### Comparing crystals of space group Pm-3m that contain oxygen by Poisson's ratio and longitudinal speed of sound

This step of the workflow collects the Poisson's ratio and longitudinal speed of sound of 13 crystals of space group Pm-3m that contain oxygen, each calculated with PET-OMAD-S using UPET 0.3.1.

```
crystal  Poisson's ratio  longitudinal speed of sound (km/s)
Ba3PbO            0.2404                                 3.3
Ba4S3O            0.2669                                 4.3
Na8SeO3           0.2596                                 5.1
SrCd3O4           0.3031                                 5.2
Na8S3O            0.2661                                 5.2
BaSr3O4           0.2523                                 5.3
Ca4Se3O           0.2196                                 5.3
Sr3CaO4           0.2321                                 6.1
Ca3CdO4           0.2497                                 6.7
Ca4SeO3           0.2102                                 6.7
Ca3ZnO4           0.2384                                 7.3
Mg4SeO3           0.2191                                 7.5
Mg3ZnO4           0.2305                                 8.5
```

In this table, a higher Poisson's ratio mostly goes along with a lower longitudinal speed of sound. Ba3PbO and SrCd3O4 are one counterexample. The Poisson's ratio of SrCd3O4 (0.3031) is higher than that of Ba3PbO (0.2404), but the longitudinal speed of sound of SrCd3O4 (5.2 km/s) is higher than that of Ba3PbO (3.3 km/s). The two ends of the longitudinal speed of sound column are Mg3ZnO4, whose value of 8.5 km/s is the highest, and Ba3PbO, whose value of 3.3 km/s is the lowest. Among the crystals, 3 contain barium. Their mean longitudinal speed of sound is 4.3 km/s, compared with 6.4 km/s for the remaining ones.